Using MACE at the MACE-MPA-0 level, we calculated the density and volume per atom of 10 crystals that contain manganese. The results are tabulated below. The calculations do not produce the mean atomic mass, which is determined by the formula of each crystal. The calculations cannot confirm that all of these crystals can be made. Some have so far been described only on paper.

| crystal | structure | density (g/cm³) | mean atomic mass (u) | volume per atom (Å³) |
|---|---|---|---|---|
| CaMnB4C4 | P4/m | 3.0 | 19 | 10.305 |
| MnCoNi6 | R-3m | 8.6 | 58 | 11.236 |
| Li2MnSiO4 | I-42m | 3.1 | 20 | 10.859 |
| Mn2Ni2N | Cmmm | 7.3 | 48 | 10.984 |
| V3MnAl2B4 | Cm | 5.1 | 30 | 9.951 |
| MgMn | CsCl type | 3.9 | 40 | 16.886 |
| MnGe | P2_13 | 7.9 | 64 | 13.443 |
| Mn5Ir2Mo | Amm2 | 12.3 | 94 | 12.743 |
| MnSe | R-3m | 5.5 | 67 | 20.084 |
| MnCdTe2 | I-42d | 5.0 | 106 | 34.891 |

In terms of volume per atom, the extremes are MnCdTe2 (34.891 Å³) and V3MnAl2B4 (9.951 Å³). Crystals with a larger volume per atom generally have a higher mean atomic mass as well, although the trend is not without exceptions. For MgMn and MnCoNi6 the pattern is reversed: MgMn has the larger volume per atom (16.886 Å³ vs 11.236 Å³) but the lower mean atomic mass (40 u vs 58 u).